For this numerical experiment the formation energies of 17 crystals that contain tungsten were calculated with r2SCAN, using GPAW 26.7.0, and the results are collected in the following table. No calculation was needed for the mean atomic mass, which is obtained directly from the chemical formula.

\begin{tabular}{lrrr}
\hline
crystal & structure & mean atomic mass (u) & formation energy (eV/atom) \\
\hline
Al6WO12 & R-3 & 28 & -2.94 \\
TiWO5 & C2 & 45 & -2.69 \\
Ca2CoWO6 & Fm-3m & 42 & -2.49 \\
NbWO5 & I4mm & 51 & -2.39 \\
HfW2SnO10 & Pm & 59 & -2.36 \\
WO3 & P4/nmm & 58 & -2.32 \\
HfTaW2N4 & Cm & 98 & -0.93 \\
Ta2W2CN3 & Imm2 & 98 & -0.74 \\
Ti2AlW2C3 & P3m1 & 66 & -0.51 \\
NbPtIrW & Pmm2 & 166 & -0.41 \\
WP2 & C2/m & 82 & -0.39 \\
MnWB4 & P2\_1/m & 47 & -0.25 \\
TaRu6W & P4/mmm & 121 & -0.11 \\
Ta2W2Mo & Cm & 165 & -0.09 \\
TaWMo3 & Cm & 131 & -0.07 \\
W2C & P-31m & 127 & -0.04 \\
NbW & Cmme & 138 & -0.04 \\
\hline
\end{tabular}

The formation energy and the mean atomic mass broadly rise together: crystals whose formation energy is higher usually also have a higher mean atomic mass. Not all crystals follow the trend, as MnWB4 and HfTaW2N4 show. The formation energy is higher for MnWB4 (−0.25 eV/atom versus −0.93 eV/atom), but the mean atomic mass of MnWB4, 47 u, is lower than that of HfTaW2N4, 98 u. For the 6 crystals that contain oxygen, the mean formation energy is −2.53 eV/atom, and for all other crystals in the table it is −0.33 eV/atom.